Using CP2K, the gap between filled and empty levels and distance to the site's neighbours of 6 sulfur-doped crystals were calculated with PBEsol. The results are tabulated below.

| crystal | crystal structure | defect | gap between filled and empty levels (eV) | mean distance to neighbours (Å) |
|---|---|---|---|---|
| BaGeB2O6 | R-3 | S-doped, cell of 40 atoms | 3.18 | 1.830 |
| BaI2 | P-62m | S-doped, cell of 27 atoms | 0.45 | 3.175 |
| SrBi2O6 | P-31m | S-doped, cell of 27 atoms | 0.40 | 2.564 |
| SnTe | rock salt | S-doped, cell of 32 atoms | 0.14 | 3.067 |
| Al2AsP | P-4m2 | S-doped, cell of 32 atoms | 0.00 | 2.451 |
| Al2Ga2BiAs3 | Pm | S-doped, cell of 32 atoms | 0.00 | 2.536 |

The distance to the site's neighbours ranges from 1.830 Å for S-doped BaGeB2O6 to 3.175 Å for S-doped BaI2. In these data, the distance to the site's neighbours gives no clear indication of the gap between filled and empty levels.